**Nitrogen-doped crystals that contain oxygen: distance to the site's neighbours, substitution energy and density of states near the Fermi level**

Using PBEsol as implemented in the unnamed code, the distance to the site's neighbours, substitution energy and density of states near the Fermi level were computed for 7 nitrogen-doped crystals that contain oxygen. The table summarizes these values.

```
crystal  crystal structure                                                            defect  mean distance to neighbours (Å)  substitution energy (eV)  DOS within 0.4 eV of the Fermi level (states/eV per atom)
La2BiO2             I4/mmm                                         N-doped, cell of 25 atoms                            2.304                       4.1                                                        0.2
CaCu2O3               Pmmn                                         N-doped, cell of 48 atoms                            1.808                       3.8                                                        0.3
MgCu2O3               Pmmn                                         N-doped, cell of 48 atoms                            1.975                       3.5                                                        0.3
IrO2              P4_2/mnm                                         N-doped, cell of 24 atoms                            1.915                       1.7                                                        0.4
Ti2O             CdI2 type                                         N-doped, cell of 27 atoms                            2.071                       1.3                                                        0.5
CsOs2O6              Fd-3m                                         N-doped, cell of 36 atoms                            1.785                       2.2                                                        0.5
CsO2                I4/mmm  N-doped, −2% biaxial strain in the (001) plane, cell of 24 atoms                            1.184                       1.2                                                        1.3
```

- Of all the entries, N-doped CsO2 shows the smallest distance to the site's neighbours and N-doped La2BiO2 the largest, with values of 1.184 Å and 2.304 Å respectively.
- In general, the distance to the site's neighbours is smaller where the density of states near the Fermi level is higher, with some exceptions.
- The comparison of N-doped Ti2O with N-doped CaCu2O3 runs against this pattern. Although N-doped Ti2O has a higher density of states near the Fermi level (0.5 states/eV per atom versus 0.3 states/eV per atom), its distance to the site's neighbours of 2.071 Å is larger than that of N-doped CaCu2O3 (1.808 Å).

The defects are neutral, and their energies refer to atoms exchanged with the pure elements.